For 11 point defects in crystals that contain aluminium, this entry gives change in volume per atom and maximum gap near the Fermi level as obtained from PBEsol calculations in VASP 6.6.1.

```
crystal,crystal structure,defect,change in volume (%),max. gap near the Fermi level (eV)
LaAlO3,I4/mcm,25% Ba,1.80,3.767
GaAl3N4,P-43m,"Zn-doped, cell of 32 atoms",0.82,3.050
GaAlN2,Pmn2_1,"Zn-doped, cell of 32 atoms",0.34,2.762
ScAl3N4,P3m1,"Pb-doped, cell of 32 atoms",4.03,1.678
ScAl3O6,P-3m1,16.7% Sn,6.31,1.677
AlGa3In2N6,Cm,"Cd-doped, cell of 24 atoms",0.09,0.926
AlCdAsSe,R3m,"Hg-doped, cell of 28 atoms",1.53,0.756
Al2AsP,Cm,"Zn-doped, −3.6% biaxial strain in the (11-20) plane, cell of 36 atoms",0.12,0.644
Al5InSb6,Pm,16.7% Sn,0.13,0.473
InAlSb2,P-4m2,"Ga-doped, −2.25% biaxial strain in the (001) plane, cell of 32 atoms",-0.07,0.428
AlIn3N4,Pm,"Si-doped, cell of 32 atoms",-0.16,0.254
```

The change in volume per atom ranges from -0.16 % for Si-doped AlIn3N4 to 6.31 % for ScAl3O6 with 16.7% Sn. A larger change in volume per atom goes, on the whole, with a larger maximum gap near the Fermi level.

Compared with Zn-doped GaAl3N4, ScAl3O6 with 16.7% Sn has a larger change in volume per atom, 6.31 % against 0.82 %. Even so, its maximum gap near the Fermi level of 1.677 eV is smaller than that of Zn-doped GaAl3N4, 3.050 eV. Split by whether they contain indium, the crystals give mean changes in volume per atom of 0.00 % for the 4 that do and 2.14 % for the others.